This data set lists the density of states near the Fermi level and work function of 11 films that contain silicon. All values were calculated with rev-vdW-DF2 in CP2K 2026.2. Structures were taken as relaxed with r2SCAN prior to the calculations reported here.

```
crystal          crystal structure    film  DOS within 0.2 eV of the Fermi level (states/eV per atom)  work function (eV)
Hf3Si2(101)                 P4/mbm   9.6 Å                                                       0.77               3.916
TiSi(001)                     Pnma   5.0 Å                                                       1.24               4.532
Si3Ge2C(11-20)                P3m1   7.3 Å                                                       0.17               4.764
Hf2SiC(100)                   Imm2   9.3 Å                                                       0.73               4.102
Ta3Si5Ge(001)                   C2  13.2 Å                                                       0.55               4.707
TiTaSi2Ge2(100)                 C2   4.3 Å                                                       0.49               4.566
W2MoSi4Ge2(100)               Fmm2   9.2 Å                                                       0.59               4.632
HfSi(001)                     Pnma   5.2 Å                                                       0.92               4.384
BaMgSi(100)                 P4/nmm   6.9 Å                                                       0.42               3.313
TaW3Si8(001)                  C2/m  11.9 Å                                                       0.44               4.491
LaAlSi2(11-20)               P-3m1  10.4 Å                                                       0.33               3.726
```

- The values of work function span from 3.313 eV (BaMgSi(100)) up to 4.764 eV (Si3Ge2C(11-20)).
- No consistent link between work function and density of states near the Fermi level is apparent in these data.
- TiSi(001) and TiTaSi2Ge2(100) have nearly the same work function (4.532 eV and 4.566 eV) but clearly different values of density of states near the Fermi level (1.24 states/eV per atom and 0.49 states/eV per atom).
- Taking only the 4 crystals that contain germanium, the mean work function comes to 4.667 eV. The other crystals give a mean of 4.066 eV.